This entry records band gaps of 12 crystals of four elements. The values were calculated with rSCAN, using Quantum ESPRESSO. These calculations used structures relaxed previously with PBE. The mean atomic mass was not calculated but followed from the formula.

```
crystal      structure  band gap (eV)  mean atomic mass (u)
Zr2HfTiS8        I-42m           0.95                  55.4
Ba2HfTiO6        Fm-3m           2.82                  59.7
BaCaNb2O6       P4/mmm           0.00                  45.9
Ba3CaMn4O12      P-3m1           1.13                  43.2
Zr3Co2WSi3        Amm2           0.00                  73.3
TiSiN2O             Cm           2.49                  24.0
NaCrP2S7            C2           1.81                  32.9
Li2TaPO6           R-3           3.67                  32.2
CoNi2Pt2Si4       P3m1           0.00                  75.4
AgAuB4C4          P2/m           0.00                  39.6
YVCoAu            Amm2           0.00                  98.9
MgZnSi2O6           R3           4.58                  24.2
```

A tendency showed between mean atomic mass and band gap: as one rose, the other mostly fell. The comparison of Ba2HfTiO6 with AgAuB4C4 ran the other way. With 59.7 u against 39.6 u, Ba2HfTiO6 had the higher mean atomic mass, yet its band gap of 2.82 eV was larger than the 0.00 eV of AgAuB4C4. Of the crystals listed, 6 contain oxygen. Their mean band gap was 2.45 eV, that of the others 0.46 eV.